Crystals that contain hafnium: band gap and formation energy

PBEsol calculations performed in GPAW provide the band gap and formation energy of the 13 crystals that contain hafnium collected here. Of the quantities in the table, the mean atomic mass alone is fixed by the formula and is not a calculated result.

| crystal | band gap (eV) | mean atomic mass (u) | formation energy (eV/atom) |
|---|---|---|---|
| Hf2SiN4 (Cc) | 2.210 | 63.0 | -1.3981 |
| Ba2HfTiO6 (Amm2) | 2.812 | 59.7 | -3.2906 |
| Zr3HfO8 (I-42m) | 4.086 | 48.3 | -3.5267 |
| Hf4TaNb3Re4 (P2/m) | 0.000 | 159.9 | -0.2950 |
| La4ZrHf2O12 (R-3) | 4.068 | 62.9 | -3.5399 |
| HfNb7N8 (P2/m) | 0.000 | 58.8 | -1.2956 |
| SrHfTa2O8 (Cm) | 3.182 | 63.0 | -3.0421 |
| ZrHf4TiN6 (C2/m) | 0.000 | 78.1 | -1.8929 |
| HfTiV2Si8 (Amm2) | 0.000 | 46.1 | -0.4910 |
| Hf2SnPb3O9 (P4/mmm) | 2.413 | 82.8 | -2.1647 |
| ZrHfTiSiO8 (I-4) | 3.160 | 39.5 | -3.2408 |
| MgHf2Nb (Pmm2) | 0.000 | 118.5 | 0.2034 |
| HfSn3S8 (R-3m) | 0.609 | 65.9 | -0.6895 |

Band gap and formation energy are negatively correlated in this set: crystals whose band gap is larger mostly have a lower formation energy. HfSn3S8 and ZrHf4TiN6 run counter to this tendency. With 0.609 eV, HfSn3S8 has a larger band gap than ZrHf4TiN6 with 0.000 eV, but a higher formation energy: -0.6895 eV/atom compared with -1.8929 eV/atom. Separating the 6 crystals that contain oxygen from the others gives mean band gaps of 3.287 eV and 0.403 eV, respectively. It is usual for PBEsol to give band gaps smaller than those measured. Calculations of this kind do not show whether all of these crystals can be made, and some of them exist only on paper.